Transverse speed of sound, mean nearest-neighbour distance and Young's modulus of crystals of two elements, calculated values

Below are 13 crystals of two elements with their transverse speed of sound, mean nearest-neighbour distance and Young's modulus. The values were calculated with r2SCAN, using VASP 6.6.1.

```
crystal               transverse speed of sound (km/s)  mean nearest-neighbour distance (Å)  Young's modulus (GPa)
HgS (wurtzite)                                    1.41                                 2.57                  40.42
Rb2Se (antifluorite)                              1.45                                 3.49                  17.55
MgAu (CsCl type)                                  1.79                                 2.83                  89.12
K2Se (antifluorite)                               1.94                                 3.33                  22.55
BaS2 (C2/c)                                       1.97                                 2.46                  38.74
ZrH2 (I4/mmm)                                     2.20                                 2.08                  76.75
LuH2 (fluorite)                                   2.80                                 2.16                 177.33
CaGe2 (P6_3mc)                                    2.99                                 2.69                  95.23
ZrSi (rock salt)                                  3.15                                 2.70                 131.13
TaS4 (P4/mcc)                                     3.26                                 2.25                 140.39
Si3Ge (Fmm2)                                      4.11                                 2.36                 125.54
CaAl2 (cubic Laves)                               4.37                                 2.99                 111.48
Si7Ge (P-4m2)                                     4.99                                 2.36                 164.74
```

- Of the crystals in the table, LuH2 has the highest Young's modulus, 177.33 GPa, and Rb2Se the lowest Young's modulus, 17.55 GPa.
- On the whole, the transverse speed of sound is higher where the Young's modulus is higher.
- LuH2 and CaAl2 go against this. The Young's modulus of LuH2 is higher (177.33 GPa against 111.48 GPa), but its transverse speed of sound is lower (2.80 km/s against 4.37 km/s).